The table below lists the elastic constant C44, mean nearest-neighbour distance, transverse speed of sound and elastic constant C11 of 12 crystals of three elements, all calculated with PET-MAD-S 1.6 in UPET.

\begin{tabular}{lrrrr}
\hline
crystal & C44 (GPa) & mean nearest-neighbour distance (Å) & transverse speed of sound (km/s) & C11 (GPa) \\
\hline
Tl2BrCl (P4/mmm) & 5.93 & 3.3766 & 1.10 & 41 \\
Pb3SeS2 (P-3m1) & 40.21 & 3.0089 & 1.83 & 86 \\
LiIn2Pt (Heusler) & 65.12 & 2.8323 & 1.81 & 102 \\
HgZnTe2 (P6\_3mc) & 16.62 & 2.6955 & 1.63 & 65 \\
CuAuSn2 (P-3m1) & 30.79 & 2.6848 & 1.66 & 112 \\
Zn2TeSe (P3m1) & 21.69 & 2.5068 & 2.19 & 88 \\
LiInS2 (P3m1) & 11.42 & 2.4085 & 2.14 & 71 \\
Al6AsP5 (P3m1) & 41.00 & 2.3765 & 4.23 & 148 \\
Zn5TeS4 (R3m) & 28.28 & 2.3562 & 2.65 & 116 \\
Hf2Ti3C5 (R-3m) & 182.93 & 2.2246 & 4.62 & 467 \\
TaVN (P3m1) & 56.55 & 2.0696 & 2.78 & 406 \\
SrGeO3 (cubic perovskite) & 163.50 & 2.0609 & 4.71 & 333 \\
\hline
\end{tabular}

The mean nearest-neighbour distance is largest for Tl2BrCl, at 3.3766 Å, and smallest for SrGeO3, at 2.0609 Å. The transverse speed of sound and the mean nearest-neighbour distance broadly run against each other here: where the first is higher, the second is usually smaller. One pair that goes against the trend is Pb3SeS2 and HgZnTe2. The transverse speed of sound is 1.83 km/s for Pb3SeS2 and 1.63 km/s for HgZnTe2, while the mean nearest-neighbour distance is 3.0089 Å and 2.6955 Å, so the mean nearest-neighbour distance of Pb3SeS2 is larger despite its higher transverse speed of sound.